For 10 crystals of four elements the table gives longitudinal speed of sound, bulk modulus and density. The numbers were calculated with PET-MAD-S 1.6, run in UPET.

| crystal | longitudinal speed of sound (km/s) | bulk modulus (GPa) | density (g/cm³) |
|---|---|---|---|
| Al3GaIn2P6 (P31m) | 6.0 | 75 | 3.544 |
| AlGa2As2P (Imm2) | 5.4 | 69 | 4.369 |
| NaLiGa2Te4 (P-42c) | 3.1 | 29 | 4.418 |
| AlGa2InSb4 (Ima2) | 3.9 | 47 | 5.219 |
| Si9GePb2C12 (P3m1) | 8.6 | 195 | 5.250 |
| Ga3In3Sb5As (Cm) | 3.8 | 46 | 5.558 |
| Nb6SiC2N3 (Amm2) | 7.4 | 241 | 7.444 |
| Zr2Hf2CN2 (I-4m2) | 6.1 | 183 | 9.895 |
| WMoSiC (Pmm2) | 6.2 | 261 | 10.278 |
| TaNb3WC5 (R3m) | 6.5 | 267 | 10.539 |

As the bulk modulus goes up, the density mostly goes up with it. The trend fails for Al3GaIn2P6 and Ga3In3Sb5As. Al3GaIn2P6 leads in bulk modulus, 75 GPa to 46 GPa, and yet its density of 3.544 g/cm³ is lower than the 5.558 g/cm³ of Ga3In3Sb5As. The density spans from Al3GaIn2P6, at 3.544 g/cm³, to TaNb3WC5, at 10.539 g/cm³.